## Crystals of space group Cmmm: density, density of states near the Fermi level and formation energy

17 crystals of space group Cmmm with their density, density of states near the Fermi level and formation energy, calculated with PBEsol in Quantum ESPRESSO 7.5.

| crystal | density (g/cm³) | DOS within 0.2 eV of the Fermi level (states/eV per atom) | formation energy (eV/atom) |
|---|---|---|---|
| RuGeO4 | 6.6 | 0.516 | −1.3393 |
| Zn2PbO4 | 7.6 | 0.114 | −1.2086 |
| Hf4CN | 13.2 | 0.480 | −1.0376 |
| NbVS4 | 4.1 | 0.645 | −0.9020 |
| SrCd2S3 | 4.5 | 0.156 | −0.8542 |
| ScTi3C4 | 4.7 | 0.271 | −0.7464 |
| FeCuBr4 | 5.1 | 0.735 | −0.5012 |
| TaAsSe4 | 6.6 | 0.264 | −0.2442 |
| Na4Au3 | 8.1 | 0.258 | −0.1739 |
| NbCrTe4 | 6.8 | 0.685 | −0.1102 |
| NbMo | 9.7 | 0.603 | −0.0839 |
| TiW | 12.3 | 1.344 | −0.0261 |
| BaSr | 3.4 | 1.106 | −0.0035 |
| HfTa3 | 16.2 | 1.470 | 0.0908 |
| Cu3Ir | 12.8 | 0.551 | 0.1407 |
| SrLa | 4.5 | 1.637 | 0.1863 |
| NbAg | 9.9 | 0.945 | 0.2305 |

The highest density of states near the Fermi level belongs to SrLa at 1.637 states/eV per atom, the lowest density of states near the Fermi level to Zn2PbO4 at 0.114 states/eV per atom. Density of states near the Fermi level and formation energy tend to rise together in this table. An exception is NbVS4: its density of states near the Fermi level is higher than that of Na4Au3 (0.645 states/eV per atom against 0.258 states/eV per atom), yet its formation energy is lower (−0.9020 eV/atom against −0.1739 eV/atom). RuGeO4 and SrCd2S3 are a further exception: RuGeO4 has the higher density of states near the Fermi level (0.516 states/eV per atom against 0.156 states/eV per atom), yet its formation energy is lower (−1.3393 eV/atom against −0.8542 eV/atom).